## Results for crystals that contain strontium: shear modulus, volume per atom, effective hole mass and Debye temperature

I ran PBEsol calculations in GPAW for 9 crystals that contain strontium, and the table gives the resulting shear modulus, volume per atom, effective hole mass and Debye temperature.

```json
[
  {"crystal": "CsSrBr2Cl", "structure": "Pm", "shear modulus (GPa)": 6.6, "volume per atom (Å³)": 39.36, "hole mass (mₑ)": 1.8, "elastic Debye temperature (K)": 134},
  {"crystal": "CsSrCl3", "structure": "Cmcm", "shear modulus (GPa)": 7.8, "volume per atom (Å³)": 33.05, "hole mass (mₑ)": 1.6, "elastic Debye temperature (K)": 160},
  {"crystal": "Sr2AsBr", "structure": "R-3m", "shear modulus (GPa)": 18.5, "volume per atom (Å³)": 32.14, "hole mass (mₑ)": 0.5, "elastic Debye temperature (K)": 217},
  {"crystal": "Sr4SeS3", "structure": "Pm-3m", "shear modulus (GPa)": 33.0, "volume per atom (Å³)": 27.53, "hole mass (mₑ)": 0.5, "elastic Debye temperature (K)": 315},
  {"crystal": "SrMgS2", "structure": "P4/mmm", "shear modulus (GPa)": 38.8, "volume per atom (Å³)": 22.75, "hole mass (mₑ)": 0.4, "elastic Debye temperature (K)": 405},
  {"crystal": "Sr3SeO2", "structure": "P-3m1", "shear modulus (GPa)": 42.0, "volume per atom (Å³)": 20.63, "hole mass (mₑ)": 0.6, "elastic Debye temperature (K)": 349},
  {"crystal": "SrTeO3", "structure": "P2_1/m", "shear modulus (GPa)": 23.3, "volume per atom (Å³)": 16.11, "hole mass (mₑ)": 0.6, "elastic Debye temperature (K)": 274},
  {"crystal": "SrMgO2", "structure": "P4/mmm", "shear modulus (GPa)": 73.5, "volume per atom (Å³)": 13.87, "hole mass (mₑ)": 1.0, "elastic Debye temperature (K)": 567},
  {"crystal": "Ba2SrSO6", "structure": "Fm-3m", "shear modulus (GPa)": 66.0, "volume per atom (Å³)": 13.54, "hole mass (mₑ)": 1.9, "elastic Debye temperature (K)": 461}
]
```

The highest shear modulus in the table belongs to SrMgO2 (73.5 GPa), and the lowest to CsSrBr2Cl (6.6 GPa). The shear modulus and the Debye temperature broadly rise together. Crystals with a higher shear modulus mostly also have a higher Debye temperature. One departure from the trend: Sr3SeO2 has a higher shear modulus than SrMgS2 (42.0 GPa versus 38.8 GPa), while its Debye temperature is lower (349 K versus 405 K). Averaged over the 4 crystals that contain oxygen, the shear modulus is 51.2 GPa. For the rest of the table the mean is 20.9 GPa.